The table lists surface energy and ionisation energy for 7 films with (001) faces. All values were calculated with PBEsol in GPAW.

```
crystal        crystal structure    film  surface energy (J/m²)  ionisation energy (eV)
MnWO4(001)                  P2/c   5.0 Å                    0.8                    5.73
CaMgO4(001)               P2_1/c   7.8 Å                    0.7                    4.58
CdBiS2Cl(001)               Pnma   6.3 Å                    0.5                    5.45
CaTe(001)              rock salt  12.6 Å                    0.4                    4.70
Na2S(001)                   Pnma   4.2 Å                    0.3                    3.05
BiS2(001)                   C2/m  22.0 Å                    0.2                    4.90
KCl(001)               rock salt   6.2 Å                    0.1                    6.25
```

Knowing the surface energy of a crystal here says little about its ionisation energy. The surface energy spans from 0.1 J/m² for KCl(001) to 0.8 J/m² for MnWO4(001).